Listed below are 12 films with (11-20) faces with their ionisation energy, electron affinity and minimum direct gap, calculated in Quantum ESPRESSO at the revPBE level. The crystal structures were relaxed beforehand with PBEsol.

\begin{tabular}{lrrrrr}
\hline
crystal & crystal structure & film & ionisation energy (eV) & electron affinity (eV) & minimum direct gap (eV) \\
\hline
CdHgTeS(11-20) & – & 8 Å, Te at the surface & 5.30 & 3.799 & 1.5 \\
ZnHgSe2(11-20) & P3m1 & 8.3 Å & 5.51 & 4.200 & 1.3 \\
MgCdSeS(11-20) & P3m1 & 8.3 Å & 6.16 & 3.694 & 2.5 \\
SnPbTeSe(11-20) & R3m & 8.7 Å & 4.44 & 3.641 & 0.9 \\
CdHgS2(11-20) & – & 8 Å, S at the surface & 5.80 & 4.357 & 1.4 \\
GaSb(11-20) & wurtzite & 8.6 Å & 4.69 & 3.708 & 1.4 \\
GaAlP2(11-20) & P3m1 & 11.5 Å & 5.51 & 3.944 & 1.8 \\
Mg2Zn2SeS3(11-20) & P3m1 & 9.8 Å & 5.84 & 3.160 & 2.7 \\
InBP2(11-20) & R3m & 9.1 Å & 4.64 & 4.339 & 0.6 \\
KLuF4(11-20) & R-3m & 7.8 Å & 7.59 & 1.066 & 6.5 \\
B2PN(11-20) & R3m & 8.7 Å & 4.74 & 4.497 & 1.0 \\
CdHgSeS(11-20) & – & 8 Å, Se at the surface & 5.61 & 4.210 & 1.4 \\
\hline
\end{tabular}

The minimum direct gap is largest for KLuF4(11-20), at 6.5 eV, and smallest for InBP2(11-20), at 0.6 eV. The minimum direct gap and the ionisation energy tend to rise together: where the minimum direct gap is larger, the ionisation energy is mostly higher as well. The tendency does not hold for GaAlP2(11-20) compared with CdHgS2(11-20). Although the minimum direct gap of GaAlP2(11-20) is larger, at 1.8 eV against 1.4 eV, its ionisation energy of 5.51 eV is lower than the 5.80 eV of CdHgS2(11-20). CdHgTeS(11-20) and CdHgSeS(11-20) form another exception. Of the two, CdHgTeS(11-20) has the larger minimum direct gap, 1.5 eV against 1.4 eV, but its ionisation energy of 5.30 eV is lower than the 5.61 eV of CdHgSeS(11-20).